This exercise uses calculated data for 10 crystals of three elements. The table gives minimum optical phonon frequency, elastic constant C12 and Young's modulus, obtained with PBEsol in the unnamed plane-wave code.

```
crystal,structure,min. optical phonon at Γ (cm⁻¹),C12 (GPa),Young's modulus (GPa)
SrNbO3,cubic perovskite,88,94,225.6
Pt2Bi3Sb,R-3,43,79,96.7
Al3PtRu2,P4/mmm,89,177,270.2
NbRuMo2,F-43m,112,194,270.4
Ta4NbC5,P-6m2,46,183,359.6
TiNbN2,P-3m1,129,194,424.6
Ti2CuRh,P4/mmm,98,164,112.5
NbV3C4,Pm-3m,215,130,544.5
AgAuSn2,P-3m1,69,78,59.9
VSiGe,P4/nmm,157,155,292.5
```

The minimum optical phonon frequency ranges from 43 cm⁻¹ for Pt2Bi3Sb to 215 cm⁻¹ for NbV3C4. So NbV3C4 has the highest value, and Pt2Bi3Sb has the lowest. A tendency appears when we sort by the minimum optical phonon frequency. As the minimum optical phonon frequency becomes higher, the Young's modulus mostly becomes higher. An example against the trend is Ti2CuRh compared with Ta4NbC5. With 98 cm⁻¹ against 46 cm⁻¹, Ti2CuRh has the higher minimum optical phonon frequency. Its Young's modulus, however, is lower: 112.5 GPa against 359.6 GPa.